### Values of density of states near the Fermi level, volume per atom and formation energy for crystals of space group Pmmm that contain silicon

The density of states near the Fermi level, volume per atom and formation energy shown here for 16 crystals of space group Pmmm that contain silicon come from PBE calculations run in GPAW.

```
crystal      DOS within 0.2 eV of the Fermi level (states/eV per atom)  volume per atom (Å³)  formation energy (eV/atom)
Zr2SiGe                                                            0.4                 18.79                      −0.590
Ti2SiGe                                                            0.6                 15.45                      −0.479
Hf2SiGe                                                            0.5                 18.47                      −0.449
Ti3NbSi2Ge2                                                        0.6                 15.75                      −0.442
Zr2TiVSi4                                                          0.5                 15.95                      −0.439
Ti2ZnSi                                                            0.8                 14.93                      −0.402
Zr2NbVSi4                                                          0.6                 16.29                      −0.380
TiTaSiGe                                                           0.5                 15.96                      −0.332
HfTaSi2                                                            0.5                 16.75                      −0.326
V4Si3Ge                                                            0.7                 13.47                      −0.248
Ta3Si5                                                             0.4                 15.51                      −0.232
KLaSi4                                                             0.5                 23.00                      −0.208
HfTaMo2Si4                                                         0.6                 15.57                      −0.197
V2SiGe                                                             0.7                 13.83                      −0.189
Ta4Si3Ge                                                           0.4                 16.17                      −0.186
Cu3SiTe                                                            0.5                 18.01                       0.303
```

The density of states near the Fermi level and the volume per atom mostly move in opposite directions, so a higher density of states near the Fermi level usually means a smaller volume per atom. Zr2NbVSi4 doesn't follow this tendency: its density of states near the Fermi level is higher than that of Ta3Si5 (0.6 states/eV per atom against 0.4 states/eV per atom), yet its volume per atom is larger (16.29 Å³ against 15.51 Å³). The series Ti2SiGe 15.45 Å³, Zr2SiGe 18.79 Å³, Hf2SiGe 18.47 Å³ swaps one element for the next one down its group, and the volume per atom goes up at some steps and down at others.